Calculated surface energy relative to the bulk and H2, ionisation energy and band gap of films that contain silicon

This brief records the surface energy relative to the bulk and H2, ionisation energy and band gap calculated for 9 films that contain silicon. All values came from PBE calculations run in VASP.

| crystal | crystal structure | film | surface energy against bulk and H2 (J/m²) | ionisation energy (eV) | band gap (eV) |
|---|---|---|---|---|---|
| Si3Ge(010) | P2_1/m | 3.9 Å, H-capped | 0.2 | 5.582 | 2.82 |
| Si2GeSn(11-20) | P3m1 | 4.1 Å, H-capped | 0.2 | 5.462 | 2.71 |
| SiGe3(11-20) | R3m | 4.0 Å, H-capped | 0.2 | 4.993 | 1.97 |
| SiC(110) | zinc blende | 10.8 Å, H-capped | −0.1 | 5.077 | 1.82 |
| SiGe(110) | zinc blende | 11.9 Å, H-capped | 0.2 | 4.514 | 1.03 |
| Si3GeSn2(010) | Cm | 8.2 Å, H-capped | 0.2 | 4.562 | 0.93 |
| Si2Ge(001) | C2/m | 22.5 Å, H-capped | 0.4 | 4.363 | 0.54 |
| SiSn(0001) | P-6m2 | 7.0 Å, H-capped | 0.4 | 4.560 | 0.42 |
| Si2Ge3Sn(010) | Imm2 | 18.4 Å, H-capped | 0.2 | 4.195 | 0.40 |

Across the table, the ionisation energy ranged from 4.195 eV for Si2Ge3Sn(010) to 5.582 eV for Si3Ge(010). Where the band gap was larger, the ionisation energy was usually higher too. An exception appeared between SiGe3(11-20) and SiC(110). The band gap was 1.97 eV for SiGe3(11-20) and 1.82 eV for SiC(110), but the ionisation energy was 4.993 eV and 5.077 eV, so the ionisation energy of SiGe3(11-20) was lower.